### Results for films with (100) faces: work function and net spin moment per atom

For 8 films with (100) faces I computed the work function and net spin moment per atom with PBE in GPAW. The table gives the results.

```json
[
  {"crystal": "Co2NiIr(100)", "crystal structure": "–", "film": "10 Å, Co at the surface", "work function (eV)": 4.7, "net moment per atom (μB)": 1.1},
  {"crystal": "MnGeSn(100)", "crystal structure": "P4/nmm", "film": "6.5 Å", "work function (eV)": 4.4, "net moment per atom (μB)": 0.9},
  {"crystal": "FeCoNi(100)", "crystal structure": "I4mm", "film": "6.2 Å", "work function (eV)": 4.4, "net moment per atom (μB)": 1.8},
  {"crystal": "MnFe6(100)", "crystal structure": "C2/m", "film": "4.4 Å", "work function (eV)": 4.2, "net moment per atom (μB)": 2.4},
  {"crystal": "LiFeAs(100)", "crystal structure": "–", "film": "8 Å, Li at the surface", "work function (eV)": 4.1, "net moment per atom (μB)": 0.6},
  {"crystal": "CaMnBi2(100)", "crystal structure": "P4/nmm", "film": "6.8 Å", "work function (eV)": 3.7, "net moment per atom (μB)": 0.6},
  {"crystal": "ZrCoH3(100)", "crystal structure": "Cmcm", "film": "5.3 Å", "work function (eV)": 3.6, "net moment per atom (μB)": 0.1},
  {"crystal": "Na2Ni2Au(100)", "crystal structure": "–", "film": "7 Å, Ni at the surface", "work function (eV)": 3.5, "net moment per atom (μB)": 0.3}
]
```

At the top of the range in work function is Co2NiIr(100) with 4.7 eV, at the bottom Na2Ni2Au(100) with 3.5 eV. Crystals with a larger work function mostly have a larger net spin moment per atom as well. Compared with MnFe6(100), Co2NiIr(100) has a larger work function (4.7 eV against 4.2 eV) and still a net spin moment per atom that is smaller (1.1 μB against 2.4 μB).